**Results for crystals that contain palladium: mean nearest-neighbour distance and density**

The table lists the mean nearest-neighbour distance and density of 14 crystals that contain palladium, which I calculated with EAM in LAMMPS 22 Jul 2025. The mean atomic mass is not a calculated result but follows from the formula.

```
crystal	mean atomic mass (u)	mean nearest-neighbour distance (Å)	density (g/cm³)
AuPd (P4/nmm)	152	2.7897	15.9
AgAu2Pd2Pt (Amm2)	152	2.7761	15.9
PdPt (P4/nmm)	151	2.7534	16.9
NiPd2Pt2 (Cm)	132	2.6682	15.7
AgAuPd2 (Pmm2)	129	2.7911	13.6
NiAgAuPd (Cm)	117	2.7140	13.0
TiPd3 (Cu3Au type)	92	2.8123	9.7
Fe2Ni3Pd2Pt (Pmm2)	87	2.5492	11.6
Co2AgPd (P2/m)	83	2.6759	10.1
Fe3Co2Pd5 (C2/m)	82	2.6384	10.2
FeCo2Pd2 (R3m)	77	2.5581	10.0
Co2NiPd (P-6m2)	71	2.5142	9.6
Fe2CoNi3Pd2 (Pmm2)	70	2.5288	9.5
Co3Ni2Pd (P3m1)	67	2.5042	9.4
```

Crystals with a larger mean nearest-neighbour distance mostly have a higher mean atomic mass as well. An exception to this tendency: TiPd3 has a mean nearest-neighbour distance of 2.8123 Å, above the 2.7534 Å of PdPt, but its mean atomic mass (92 u) is lower than that of PdPt (151 u). The mean nearest-neighbour distance ranges from 2.5042 Å for Co3Ni2Pd to 2.8123 Å for TiPd3.